# Calculated mean nearest-neighbour distance and density for crystals of space group P3m1

I ran PBEsol calculations in VASP 6.6.1 for 11 crystals of space group P3m1, and the table collects their mean nearest-neighbour distance and density. The mean atomic mass column comes from the chemical formula alone.

<table>
<tr><th>crystal</th><th>mean atomic mass (u)</th><th>mean nearest-neighbour distance (Å)</th><th>density (g/cm³)</th></tr>
<tr><td>InAgAu4Sn6</td><td>143.6</td><td>2.8138</td><td>10.2</td></tr>
<tr><td>In3CoAu2</td><td>132.9</td><td>2.7413</td><td>11.4</td></tr>
<tr><td>Ni2Ir5Si2Ge2</td><td>116.4</td><td>2.4798</td><td>14.0</td></tr>
<tr><td>Ga4In2Sb5N</td><td>94.3</td><td>2.5239</td><td>5.7</td></tr>
<tr><td>Ta3Ga2Mo3C4</td><td>84.8</td><td>2.2418</td><td>11.2</td></tr>
<tr><td>InCoNi2Sb</td><td>82.6</td><td>2.4712</td><td>9.1</td></tr>
<tr><td>InCuSeS</td><td>72.3</td><td>2.3769</td><td>5.3</td></tr>
<tr><td>GaIn3P4</td><td>67.3</td><td>2.4710</td><td>4.6</td></tr>
<tr><td>Y3Sc2InP6</td><td>54.8</td><td>2.7100</td><td>4.4</td></tr>
<tr><td>CrMo7N8</td><td>52.2</td><td>2.0998</td><td>9.0</td></tr>
<tr><td>Sc2BN3</td><td>23.8</td><td>1.8267</td><td>3.4</td></tr>
</table>

Crystals with a larger mean nearest-neighbour distance mostly have a higher mean atomic mass as well, though not in every case. One case against the trend: for Y3Sc2InP6 the mean nearest-neighbour distance is 2.7100 Å and the mean atomic mass is 54.8 u, for Ta3Ga2Mo3C4 the mean nearest-neighbour distance is 2.2418 Å and the mean atomic mass is 84.8 u. The larger mean nearest-neighbour distance here comes with the lower mean atomic mass. I would not tell Ni2Ir5Si2Ge2 and GaIn3P4 apart by mean nearest-neighbour distance (2.4798 Å and 2.4710 Å), but their mean atomic mass values, 116.4 u and 67.3 u, differ clearly.